Table of band gap, maximum atomic spin moment and lattice parameter a for crystals of space group R3c that contain oxygen

Calculations with PBE in GPAW 26.7.0 gave the band gap, maximum atomic spin moment and lattice parameter a of the 9 crystals of space group R3c that contain oxygen listed here.

```
crystal  band gap (eV)  max. spin moment of an atom (μB)  a (Å)
MnGeO3           0.000                             4.289  5.197
ZrMnO3           1.966                             4.253  5.403
TiMnO3           1.017                             4.173  5.189
ZrFeO3           0.240                             3.365  5.350
CrInO3           0.871                             2.704  5.307
TiVO3            0.000                             2.063  5.031
TiAlO3           0.000                             0.792  5.015
YTiO3            0.000                             0.717  5.482
TlNiO3           0.000                             0.498  5.373
```

No clear relation between the lattice parameter a and the band gap appeared in this table. Taken separately, the 4 crystals that contain titanium averaged 5.179 Å in lattice parameter a, while the others averaged 5.326 Å.